Below are 16 films with (010) faces. Their electron affinity, ionisation energy and band gap come from HSE06@PBE calculations carried out in GPAW. A relaxation with LDA preceded these calculations and fixed the structures.

| crystal | crystal structure | film | electron affinity (eV) | ionisation energy (eV) | band gap (eV) |
|---|---|---|---|---|---|
| GeSnTe2(010) | Cm | 4.3 Å | 3.7 | 4.5 | 0.81 |
| Ge5Te4S(010) | Cm | 4.1 Å | 3.8 | 4.7 | 0.85 |
| ZrO2(010) | P2_1/c | 10.4 Å | 1.3 | 4.7 | 3.41 |
| HfO2(010) | P2_1/c | 10.3 Å | 1.5 | 4.7 | 3.23 |
| GeSnS2(010) | Cm | 7.7 Å | 3.7 | 4.9 | 1.23 |
| AlGa2In2As5(010) | Cm | 8.2 Å | 3.7 | 5.4 | 1.67 |
| Al2In2As3P(010) | Cm | 10.2 Å | 4.1 | 5.5 | 1.45 |
| Zn2CdHg2Te5(010) | Cm | 4.4 Å | 3.0 | 5.6 | 2.55 |
| AlIn2As2P(010) | Cm | 6.2 Å | 4.5 | 5.6 | 1.07 |
| Ga3AlAs4(010) | Cm | 4.0 Å | 3.4 | 6.0 | 2.52 |
| Zn3SeS2(010) | Cc | 17.2 Å | 3.2 | 6.6 | 3.38 |
| Ta2O5(010) | Cmmm | 12.9 Å | 4.0 | 6.8 | 2.82 |
| SiGeN2O(010) | Cc | 5.6 Å | 3.8 | 7.2 | 3.41 |
| ZrHfO4(010) | Pc | 10.0 Å | 2.9 | 8.2 | 5.33 |
| NbAlO4(010) | Cmmm | 12.9 Å | 4.7 | 8.2 | 3.57 |
| SnSiO4(010) | Cmmm | 6.4 Å | 5.3 | 8.8 | 3.50 |

The ionisation energy and the band gap tend to rise together: a higher ionisation energy usually means a larger band gap. The tendency does not hold for AlIn2As2P(010) and ZrO2(010). Although AlIn2As2P(010) has the higher ionisation energy, 5.6 eV compared with 4.7 eV, its band gap of 1.07 eV is smaller than the 3.41 eV of ZrO2(010). The ionisation energy ranges from 4.5 eV for GeSnTe2(010) to 8.8 eV for SnSiO4(010). The 7 crystals that contain oxygen have a mean ionisation energy of 6.9 eV, the others one of 5.4 eV.